### Crystals that contain bismuth: computed densities of states near the Fermi level

Below are 13 crystals that contain bismuth with their densities of states near the Fermi level. The values were calculated with PBE, using GPAW with local orbitals. The mean atomic masses are taken from the formulas and were not calculated.

| crystal | structure | mean atomic mass (u) | DOS within 0.2 eV of the Fermi level (states/eV per atom) |
|---|---|---|---|
| InCoAu2Bi | P3m1 | 155.33 | 0.89 |
| NaBi | P4/mmm | 115.98 | 0.40 |
| CaBiI | Fmmm | 125.32 | 0.28 |
| TlBi | zinc blende | 206.68 | 0.27 |
| BiSbO4 | P-4m2 | 65.79 | 0.27 |
| FeIrBi2O6 | P4mm | 76.20 | 0.44 |
| Be3GaBi2P | P-6m2 | 77.96 | 0.26 |
| GaBBi2 | P3m1 | 124.62 | 0.22 |
| MnIrBi2O6 | P4mm | 76.11 | 0.36 |
| BiSbTe3 | Immm | 142.71 | 0.67 |
| Au3Bi | Pmmn | 199.97 | 0.40 |
| CuAuSnBi | P3m1 | 147.05 | 0.44 |
| CoIrBi2O6 | P4mm | 76.51 | 0.71 |

I see no clear link between the density of states near the Fermi level and the mean atomic mass here. Split the table by whether the crystals contain gold: the 3 that do average 0.58 states/eV per atom in density of states near the Fermi level, the others 0.39 states/eV per atom. The density of states near the Fermi level ranges from 0.22 states/eV per atom for GaBBi2 to 0.89 states/eV per atom for InCoAu2Bi.